### Computed volume per atom, formation energy and density for crystals of two elements

For 18 crystals of two elements, the volume per atom, formation energy and density come from calculations with PBEsol in GPAW. The table collects them. The formula alone gives the mean atomic mass. No calculation was needed for it.

| crystal | structure | volume per atom (Å³) | formation energy (eV/atom) | density (g/cm³) | mean atomic mass (u) |
|---|---|---|---|---|---|
| InAu2 | P6_3/mmc | 18.7 | -0.13 | 15.095 | 169.6 |
| FeAu | R-3m | 14.8 | 0.27 | 14.195 | 126.4 |
| TaV | Cmmm | 15.6 | 0.09 | 12.364 | 115.9 |
| PtS | P4_2/m | 16.9 | -0.45 | 11.192 | 113.6 |
| Zn3Au | P-6m2 | 15.0 | -0.08 | 10.873 | 98.3 |
| NiAg3 | Pmm2 | 15.1 | 0.19 | 10.498 | 95.6 |
| GaPb2 | I4/mmm | 25.9 | 0.03 | 10.329 | 161.4 |
| ZnBi | Pbca | 26.1 | 0.13 | 8.724 | 137.2 |
| MnZn3 | P4/mmm | 13.0 | -0.02 | 8.025 | 62.8 |
| InTe | CsCl type | 26.8 | -0.09 | 7.498 | 121.2 |
| Zn3Al | P6_3/mmc | 14.8 | 0.05 | 6.277 | 55.8 |
| Al5Ag3 | P4/mmm | 16.4 | -0.01 | 5.787 | 57.3 |
| Ge3Sn | Pmn2_1 | 25.6 | 0.04 | 5.455 | 84.1 |
| SnS | NiAs type | 23.6 | -0.39 | 5.302 | 75.4 |
| ZrSi2 | Fddd | 16.2 | -0.67 | 5.035 | 49.1 |
| CaGe2 | I4/mmm | 21.4 | -0.35 | 4.792 | 61.8 |
| ZrC12 | Fm-3m | 6.9 | 2.09 | 4.337 | 18.1 |
| P2C | Pa-3 | 11.6 | 1.25 | 3.536 | 24.7 |

InAu2 has the highest density in the table, 15.095 g/cm³. P2C has the lowest, 3.536 g/cm³. As a tendency, the density is higher in crystals whose mean atomic mass is higher. An exception to the trend: GaPb2 has a higher mean atomic mass than TaV (161.4 u against 115.9 u), but a lower density (10.329 g/cm³ against 12.364 g/cm³). GaPb2 is less dense than TaV, although its atoms are heavier. They take up more room. The volume per atom is 25.9 Å³ for GaPb2 and 15.6 Å³ for TaV. Likewise, ZnBi and PtS run against the tendency. For ZnBi, the mean atomic mass is 137.2 u and the density is 8.724 g/cm³. For PtS, the values are 113.6 u and 11.192 g/cm³. So ZnBi has the higher mean atomic mass but the lower density. The volume per atom of ZnBi is 26.1 Å³. For PtS it is 16.9 Å³. This larger volume makes ZnBi the less dense crystal, despite its heavier atoms. The 3 crystals that contain gold have a mean density of 13.388 g/cm³. The others have a mean of 7.277 g/cm³.